For 6 crystals of space group Fm-3m that contain bromine, the table lists lattice parameter a and maximum atomic spin moment. These are calculated values, obtained with r2SCAN in the unnamed code.

| crystal | a (Å) | max. spin moment of an atom (μB) |
|---|---|---|
| K3MoBr6 | 11.2925 | 2.2 |
| Cs2OsBr6 | 10.7677 | 1.3 |
| Rb2OsBr6 | 10.4957 | 1.3 |
| K2OsBr6 | 10.3516 | 1.2 |
| Na2OsBr6 | 10.1882 | 1.2 |
| Tl2OsBr6 | 10.3045 | 1.2 |

There is a general tendency for the maximum atomic spin moment to be larger where the lattice parameter a is larger. Replacing one element by the next one down its group raises the lattice parameter a at each step: Na2OsBr6 10.1882 Å, K2OsBr6 10.3516 Å, Rb2OsBr6 10.4957 Å, Cs2OsBr6 10.7677 Å. The lattice parameter a is largest for K3MoBr6, at 11.2925 Å, and smallest for Na2OsBr6, at 10.1882 Å.